Calculated formation energy and mean nearest-neighbour distance of crystals of space group P-31c

The table below lists the formation energy and mean nearest-neighbour distance of 7 crystals of space group P-31c, calculated with MACE-MPA-0 in MACE 0.3.16. The column with the mean atomic mass is derived from the formula and not from any calculation.

| crystal | formation energy (eV/atom) | mean nearest-neighbour distance (Å) | mean atomic mass (u) |
|---|---|---|---|
| Sn6O | -0.1579 | 2.502 | 104.0 |
| Pb6O | -0.1771 | 2.573 | 179.9 |
| LiGaPdCl6 | -1.0340 | 2.444 | 44.0 |
| LiGaPtCl6 | -0.9552 | 2.457 | 53.8 |
| K2TaNbO6 | -2.6835 | 2.151 | 44.8 |
| Nb6CN2 | -0.7437 | 2.183 | 66.4 |
| LiGaNiCl6 | -1.0855 | 2.425 | 38.7 |

Of all entries, Pb6O shows the largest mean nearest-neighbour distance and K2TaNbO6 the smallest, with values of 2.573 Å and 2.151 Å. In general, a higher formation energy goes with a larger mean nearest-neighbour distance, although the trend is not strict. The trend does not hold for Nb6CN2 and LiGaPdCl6. Although the formation energy of Nb6CN2 is higher, at -0.7437 eV/atom compared with -1.0340 eV/atom, its mean nearest-neighbour distance is smaller: 2.183 Å against 2.444 Å. When one element is exchanged for the next member further down its group, as in LiGaNiCl6 2.425 Å, LiGaPdCl6 2.444 Å, LiGaPtCl6 2.457 Å, the mean nearest-neighbour distance grows each time.